# Gap between filled and empty levels and maximum shift of a host atom computed for a set of point defects in crystals that contain chromium

What follows are 12 point defects in crystals that contain chromium with their gap between filled and empty levels and maximum shift of a host atom. Every value comes from our own r2SCAN calculations in the unnamed code.

| crystal | crystal structure | defect | gap between filled and empty levels (eV) | max. shift of a host atom (Å) |
|---|---|---|---|---|
| CrPb2O5 | C2/m | O vacancy (site 3 of 4), cell of 31 atoms | 0.393 | 2.49 |
| CrAl3Cd2S8 | R-3m | N interstitial, cell of 29 atoms | 1.248 | 0.61 |
| CrCuS2 | R3m | S-on-Cu antisite, cell of 28 atoms | 0.000 | 0.34 |
| ZnCr2O4 | I4_1/amd | O vacancy, cell of 27 atoms | 1.761 | 0.32 |
| CrFeO3 | R-3 | Cr vacancy, cell of 39 atoms | 0.257 | 0.21 |
| Sr2CrClO4 | Pbcm | O vacancy (site 2 of 2), cell of 31 atoms | 0.182 | 0.18 |
| CrF3 | R-3c | Cr interstitial, cell of 33 atoms | 0.000 | 0.16 |
| KCrO2 | C2/m | K vacancy, cell of 31 atoms | 0.000 | 0.15 |
| Cr2CdS4 | spinel | Cr-on-Cd antisite, cell of 28 atoms | 0.197 | 0.13 |
| MgMnCr4Se8 | F-43m | Cr vacancy, cell of 27 atoms | 0.000 | 0.12 |
| TaCr3Ag2S8 | R-3m | Cr-on-Ag antisite, cell of 28 atoms | 0.000 | 0.10 |
| MnCr2O4 | spinel | Mn vacancy (site 2 of 2), cell of 27 atoms | 0.000 | 0.10 |

Where the maximum shift of a host atom is larger, the gap between filled and empty levels is usually larger too. For the S-on-Cu antisite in CrCuS2 and the Cr-on-Cd antisite in Cr2CdS4 the rule breaks down. The maximum shift of a host atom is 0.34 Å for the S-on-Cu antisite in CrCuS2 and 0.13 Å for the Cr-on-Cd antisite in Cr2CdS4, while the gap between filled and empty levels is 0.000 eV for the S-on-Cu antisite in CrCuS2 and 0.197 eV for the Cr-on-Cd antisite in Cr2CdS4, so the gap between filled and empty levels of the S-on-Cu antisite in CrCuS2 is smaller.